## Worked example: electron affinity and ionisation energy of films with (010) faces

In this exercise we look at 7 films with (010) faces. For each one, the electron affinity and ionisation energy were calculated with PBE, using CP2K. The atomic positions and cell shapes were taken from a relaxation with LDA.

| crystal | crystal structure | film | electron affinity (eV) | ionisation energy (eV) |
|---|---|---|---|---|
| NbAlO4(010) | Cmmm | 12.9 Å | 5.629 | 7.2 |
| ZrTi3O8(010) | Cmmm | 9.8 Å | 5.361 | 7.0 |
| Cu2SnS3(010) | Cc | 16.9 Å | 4.758 | 4.8 |
| Os2P2NCl(010) | Pc | 5.6 Å | 4.586 | 4.7 |
| Ga3AlN4(010) | Cm | 7.9 Å | 3.603 | 5.7 |
| Sb4Te3Se3(010) | Cm | 4.1 Å | 3.282 | 4.5 |
| K2PtS2(010) | Immm | 6.9 Å | 2.479 | 3.8 |

Reading down the ionisation energy column, NbAlO4(010) has the highest value at 7.2 eV, and K2PtS2(010) has the lowest at 3.8 eV. Now compare electron affinity with ionisation energy. On the whole, the crystals with a larger electron affinity are also the ones whose ionisation energy is higher. A departure from this is found for Cu2SnS3(010) and Ga3AlN4(010). Although the electron affinity of Cu2SnS3(010) is larger (4.758 eV versus 3.603 eV), its ionisation energy is lower (4.8 eV versus 5.7 eV).